The following table brings together 13 crystals of 5 elements, with Poisson's ratio, Debye temperature and longitudinal speed of sound for each, as calculated with PET-MAD-S 1.6+D3(BJ) in the program UPET 0.3.1.

| crystal | Poisson's ratio | elastic Debye temperature (K) | longitudinal speed of sound (km/s) |
|---|---|---|---|
| Bi2Sb2Te2Se3S (Cm) | 0.268 | 174 | 2.89 |
| Ga6In6Sb9As2P (P1) | 0.275 | 235 | 3.92 |
| Ga6In6Sb9AsP2 (P1) | 0.275 | 238 | 3.97 |
| Mg7CdTe2Se2S4 (Pm) | 0.343 | 261 | 4.72 |
| Zn4Ge2SnPbAs8 (C2) | 0.267 | 282 | 4.34 |
| Ga3CuAsPTe2 (I2_12_12_1) | 0.267 | 287 | 4.42 |
| Al3Ga3Sb3As2P (P31m) | 0.269 | 311 | 4.87 |
| Al3Ga3Sb3AsP2 (P31m) | 0.271 | 321 | 5.02 |
| AlGa3In2AsP5 (P1) | 0.266 | 361 | 5.42 |
| BaSrCa2N2Cl2 (R3m) | 0.228 | 363 | 5.16 |
| Ti2PdPtSiGe (Pmm2) | 0.319 | 364 | 5.41 |
| ZnBeGaCuS4 (I-4) | 0.296 | 408 | 5.90 |
| Y2AlGa3In2N8 (Pm) | 0.334 | 433 | 6.23 |

At one end of the range stands Mg7CdTe2Se2S4, whose Poisson's ratio of 0.343 is the highest here. At the other end is BaSrCa2N2Cl2, with 0.228. The Poisson's ratio and the longitudinal speed of sound show no clear connection in this table.